The following table holds calculated minimum optical phonon frequency and basal-plane product of resistivity and mean free path for 11 crystals that contain nitrogen. The calculations used r2SCAN and were run in the unnamed plane-wave code.

```
crystal           min. optical phonon at Γ (cm⁻¹)  basal-plane product of resistivity and mean free path (×10⁻¹⁶ Ω m²)
Ti2VC2N (I4mm)                             236.43                                                                8.166
NbRuN2 (P-6m2)                            -202.69                                                                9.007
TaMoN (P4/nmm)                             113.74                                                               10.191
Ta2NbCN2 (P-6m2)                           118.76                                                               10.541
Zr2CN (P4/mmm)                             212.81                                                               11.930
Ta2Mo2CN (I-4m2)                           147.06                                                               12.535
Hf2TiC2N (P-3m1)                           101.86                                                               12.621
Mg2Ni3N (R-3m)                            -304.51                                                               14.644
TaN (NiAs type)                            121.12                                                               15.487
Sr2N (R-3m)                                101.60                                                               26.099
Nb2WCN2 (P3m1)                             152.82                                                               46.640
```

The largest basal-plane product of resistivity and mean free path in the table belongs to Nb2WCN2, the smallest basal-plane product of resistivity and mean free path to Ti2VC2N. The table shows no clear relation between basal-plane product of resistivity and mean free path and minimum optical phonon frequency. Negative entries in the table denote imaginary frequencies. Their presence shows that the structure is not stable in this form.